Below are maximum lasting d-shell moment and maximum instantaneous d-shell moment for 10 elemental crystals. These are calculated values, obtained with PBEsol+DMFT in w2dynamics. All structures had first been relaxed using PBEsol. The DMFT results are for the paramagnetic state at 600 K.

```json
[
  {"crystal": "Fe (bcc)", "max. lasting moment of a d shell (μB)": 1.63, "max. instantaneous moment of a d shell (μB)": 2.270},
  {"crystal": "Mn (bcc)", "max. lasting moment of a d shell (μB)": 1.01, "max. instantaneous moment of a d shell (μB)": 2.203},
  {"crystal": "Co (hcp)", "max. lasting moment of a d shell (μB)": 0.63, "max. instantaneous moment of a d shell (μB)": 1.579},
  {"crystal": "Co (fcc)", "max. lasting moment of a d shell (μB)": 0.61, "max. instantaneous moment of a d shell (μB)": 1.575},
  {"crystal": "Fe (fcc)", "max. lasting moment of a d shell (μB)": 0.59, "max. instantaneous moment of a d shell (μB)": 1.908},
  {"crystal": "Ni (hcp)", "max. lasting moment of a d shell (μB)": 0.33, "max. instantaneous moment of a d shell (μB)": 1.040},
  {"crystal": "Ni (R-3m)", "max. lasting moment of a d shell (μB)": 0.33, "max. instantaneous moment of a d shell (μB)": 1.041},
  {"crystal": "Ni (fcc)", "max. lasting moment of a d shell (μB)": 0.31, "max. instantaneous moment of a d shell (μB)": 1.039},
  {"crystal": "Fe (hcp)", "max. lasting moment of a d shell (μB)": 0.31, "max. instantaneous moment of a d shell (μB)": 1.847},
  {"crystal": "Pd (hcp)", "max. lasting moment of a d shell (μB)": 0.14, "max. instantaneous moment of a d shell (μB)": 0.732}
]
```

The maximum instantaneous d-shell moment and the maximum lasting d-shell moment tend to increase together in this table. Fe (fcc) and Co (hcp) go against this tendency. Fe (fcc) has the larger maximum instantaneous d-shell moment of the two (1.908 μB against 1.579 μB). Yet its maximum lasting d-shell moment is smaller: 0.59 μB against 0.63 μB.